Computed ionisation energy and electron affinity for sheets that contain sulfur

Below are the calculated ionisation energy and electron affinity of 7 sheets that contain sulfur. All values come from PBEsol calculations in GPAW. The structures used here had been relaxed with rev-vdW-DF2 in a previous step.

```
crystal            form  ionisation energy (eV)  electron affinity (eV)
CrGaS2Br2  single layer                   5.830                     5.5
WS2        single layer                   5.742                     3.9
MoS2           3 layers                   5.434                     4.4
GeS            2 layers                   4.953                     3.5
Ge2SeS         3 layers                   4.737                     3.7
Sn2SeS     single layer                   4.426                     3.5
Sn4SeS3    single layer                   4.336                     3.5
```

A mean electron affinity of 3.6 eV is found for the 3 crystals that contain selenium, against 4.3 eV for the remaining ones. As a tendency, the electron affinity is larger for the crystals with a higher ionisation energy. WS2 and MoS2 run against this tendency. The ionisation energy is 5.742 eV for WS2 and 5.434 eV for MoS2, but the electron affinity of WS2, 3.9 eV, is smaller than that of MoS2, 4.4 eV.